Listed below are 9 crystals of space group P4/nmm together with their bulk modulus and volume per atom, as calculated in the unnamed plane-wave code at the r2SCAN level.

```
crystal,bulk modulus (GPa),volume per atom (Å³)
ThAs2,97.13,24.24
LaSnO,66.02,23.45
YTiGa,77.97,21.67
NaZnGe,38.13,20.11
TaPd,220.51,16.39
MoSiAs,168.43,15.37
TaSeN,188.86,13.93
BaSrHfTiO6,176.15,13.36
HfTaC2,290.41,11.74
```

For the volume per atom, the extremes are ThAs2 (24.24 Å³) and HfTaC2 (11.74 Å³), the former being the largest and the latter the smallest. As a general trend, a crystal with a larger volume per atom tends to have a lower bulk modulus. Compare ThAs2 with NaZnGe. The volume per atom is 24.24 Å³ for ThAs2 and 20.11 Å³ for NaZnGe, so ThAs2 has the larger volume per atom, but its bulk modulus is higher: 97.13 GPa against 38.13 GPa. Of the crystals in the table, 3 contain tantalum. Their volume per atom averages 14.02 Å³, against 19.70 Å³ for the others.